**Minimum optical phonon frequency and Debye temperature across crystals of space group Cmmm that contain ruthenium**

Here are minimum optical phonon frequency and Debye temperature for 9 crystals of space group Cmmm that contain ruthenium. All values come from PET-OMat-S calculations run in UPET.

```
crystal,min. optical phonon at Γ (cm⁻¹),elastic Debye temperature (K)
Al4NiPt2Ru,74.2,355.39
Cu3Ru,80.7,380.97
Co2NiRuSi8,58.8,412.01
TaNb2Ru9,72.6,421.47
Al3PtRu2,105.9,459.01
Ir3RuO8,160.7,472.90
Al3Ni2Ru,150.4,498.86
Al3CuRu2,133.2,514.14
Al6Co2NiRu3,110.2,533.07
```

Of all crystals in the table, Al6Co2NiRu3 has the highest Debye temperature (533.07 K) and Al4NiPt2Ru the lowest Debye temperature (355.39 K). In most cases the crystal with the higher minimum optical phonon frequency also has the higher Debye temperature. Not every pair follows it. For Ir3RuO8 the minimum optical phonon frequency is 160.7 cm⁻¹ and for Al6Co2NiRu3 it is 110.2 cm⁻¹, but the Debye temperature of Ir3RuO8 (472.90 K) is lower than that of Al6Co2NiRu3 (533.07 K).